For 10 crystals that contain germanium, the band gaps were calculated with WC using FLEUR. The results are collected in the following table. Prior to these calculations, all structures had been relaxed using rVV10. The mean atomic mass is not a product of the calculations. It is fixed by the chemical formula.

```
crystal            mean atomic mass (u)  band gap (eV)
CdGe2Cl6 (P-3m1)                   52.3            2.4
CdGe2Br6 (P-3m1)                   81.9            2.1
CdGe2I6 (P-3m1)                   113.2            1.8
Ge2SeS (Pmn2_1)                    64.1            1.0
Sc2Ge2Te5 (P-3m1)                  97.0            0.7
GeSnTeSe (R3m)                     99.5            0.4
Ge2Sb2Te5 (P-3m1)                 114.1            0.3
GeS (rock salt)                    52.3            0.0
GeS (Ibam)                         52.3            0.0
Ga2Ge2Te5 (P-3m1)                 102.5            0.0
```

The table does not suggest any clear connection between the band gap and the mean atomic mass. Taking the 3 crystals that contain cadmium as a group gives a mean band gap of 2.1 eV, compared with 0.3 eV for the rest of the table.